Calculations with r2SCAN+D3(BJ) in the unnamed plane-wave code gave the mean nearest-neighbour distance and effective electron mass for 12 crystals that contain oxygen, which are tabulated below.

```
crystal             mean nearest-neighbour distance (Å)  electron mass (mₑ)
Mg2BiSb3O12 (Cmm2)                               1.9927                0.31
MgHfSi2O7 (C2)                                   1.6995                0.73
NaYZr2O6 (Amm2)                                  2.0811                0.51
SrCa3Nb2O9 (P-3m1)                               2.0784                0.74
AgPO3 (Fd-3m)                                    1.8471                0.33
BaSr3O8 (Immm)                                   1.8540                0.60
WSnO5 (I4mm)                                     1.8500                1.28
SnSiO4 (Cmmm)                                    1.8287                0.30
ZnSnO2 (P4mm)                                    2.0446                0.51
MgBi2O6 (C2/m)                                   2.0124                0.22
SiGe2SnO8 (P-1)                                  1.8353                0.29
MgTiO3 (R3c)                                     1.8850                1.89
```

No clear relation between the effective electron mass and the mean nearest-neighbour distance was found in this table. For MgHfSi2O7 and SrCa3Nb2O9, the effective electron mass was almost equal (0.73 mₑ against 0.74 mₑ), whereas the mean nearest-neighbour distance differed clearly (1.6995 Å against 2.0784 Å).